The minimum direct gaps of crystals that contain gallium

For 14 crystals that contain gallium I calculated the minimum direct gaps with G0W0@PBE, using ABINIT, and the following table sets out the results. Before these calculations, the structures had been relaxed with another method, namely PBEsol. The column with the mean atomic mass needs no calculation, since the formula already fixes it.

```
crystal,structure,mean atomic mass (u),minimum direct gap (eV)
GaAlSb2,P3m1,85.1,0.6
GaBAs2,P-4m2,57.6,1.2
GaAlAs2,P3m1,61.6,1.3
Ga3SbAsP,Cm,72.8,0.9
Sc2GaN3,P-3m1,33.6,3.0
GaInN2,P-4m2,53.1,0.8
GaAlP2,P3m1,39.7,2.4
GaInP2,P3m1,61.6,1.3
Y2GaN3,P3m1,48.3,2.0
Al2GaSbP2,P3m1,51.2,1.1
GaAlN2,P3m1,31.2,4.1
GaN,wurtzite,41.9,2.9
GaB2PN2,P3m1,25.1,1.8
GaInAsP,Pmm2,72.6,0.8
```

The minimum direct gap ranges from 0.6 eV for GaAlSb2 up to 4.1 eV for GaAlN2. On the whole, crystals with a larger minimum direct gap have a lower mean atomic mass, though the rule is not strict.

Compare GaN and GaB2PN2. The minimum direct gap is 2.9 eV for GaN and 1.8 eV for GaB2PN2, the mean atomic mass 41.9 u and 25.1 u. Here the crystal with the larger minimum direct gap has the higher mean atomic mass, contrary to the trend. Here is another case that does not fit. Compared with GaInN2, GaAlAs2 has the larger minimum direct gap, 1.3 eV against 0.8 eV, and still its mean atomic mass is higher: 61.6 u as opposed to 53.1 u.